Calculations with PBEsol in the unnamed plane-wave code supplied the densities shown for the 13 crystals of space group P3m1 in this table. Unlike the other columns, the mean atomic mass comes from the formula alone and not from the calculations.

```
crystal     density (g/cm³)  mean atomic mass (u)
Ca3SiS                 2.20                  36.1
TiSn3O8                2.67                  44.3
Al5InPN5               3.87                  29.2
ZnGeO2                 4.95                  42.5
Al3Ga2InN6             5.02                  34.9
Si3Ge9Sn4              5.04                  75.8
HfSi5Ge2C4             5.08                  42.7
YScIn4As5N             5.12                  81.8
Ga2InAs3               5.41                  79.8
Cu2IBr                 5.76                  83.5
SnC                    6.81                  65.4
CdSnPbH2               7.84                  88.1
TiNbCo8W2             11.51                  81.7
```

The highest density in the set belongs to TiNbCo8W2 (11.51 g/cm³), and the lowest belongs to Ca3SiS (2.20 g/cm³). On the whole, the mean atomic mass follows the density. Where the density is higher, the mean atomic mass is usually higher too. Not every pair follows it, however. For Al3Ga2InN6 the density is 5.02 g/cm³ and for TiSn3O8 it is 2.67 g/cm³, so Al3Ga2InN6 has the higher density, but its mean atomic mass of 34.9 u is lower than the 44.3 u found for TiSn3O8. The atoms of TiSn3O8 are heavier than those of Al3Ga2InN6, yet TiSn3O8 is less dense. The explanation is the volume per atom, which is 27.61 Å³ for TiSn3O8 and only 11.56 Å³ for Al3Ga2InN6. SnC is also an exception when set beside YScIn4As5N, because its density of 6.81 g/cm³ is higher than the 5.12 g/cm³ of YScIn4As5N while its mean atomic mass of 65.4 u is lower than the 81.8 u of YScIn4As5N. The lower density of YScIn4As5N comes entirely from the space its atoms occupy. At 26.52 Å³ per atom, compared with 15.93 Å³ for SnC, the larger volume more than offsets the heavier atoms. The crystals HfSi5Ge2C4 and YScIn4As5N have nearly the same density, 5.08 g/cm³ and 5.12 g/cm³, but their mean atomic mass differs clearly, at 42.7 u and 81.8 u.